The table lists the calculated formation energy, density and mean nearest-neighbour distance of 8 crystals of space group I4/mmm. All values were obtained with r2SCAN in VASP.

| crystal | formation energy (eV/atom) | density (g/cm³) | mean nearest-neighbour distance (Å) |
|---|---|---|---|
| ThSi2 | -0.234 | 7.771 | 2.74 |
| BaRu2As2 | -0.822 | 7.550 | 2.63 |
| SrHg2Si2 | -0.194 | 7.919 | 2.73 |
| Sr2Ti2As2OF2 | -2.646 | 4.939 | 2.37 |
| Al2Pd3 | -0.860 | 8.656 | 2.56 |
| Al7CuRu8 | -0.575 | 8.348 | 2.57 |
| LaNi2Si2 | -0.789 | 6.388 | 2.50 |
| Ti3Al4 | -0.235 | 3.699 | 2.76 |

In general, a higher formation energy is accompanied by a larger mean nearest-neighbour distance. This trend is not followed by SrHg2Si2 and Ti3Al4. For SrHg2Si2, the formation energy is -0.194 eV/atom and the mean nearest-neighbour distance is 2.73 Å, while for Ti3Al4 they are -0.235 eV/atom and 2.76 Å. Thus the formation energy of SrHg2Si2 is higher, but its mean nearest-neighbour distance is smaller. With -0.194 eV/atom, SrHg2Si2 has the highest formation energy of all crystals in the table, whereas the formation energy of Sr2Ti2As2OF2 is lowest, at -2.646 eV/atom.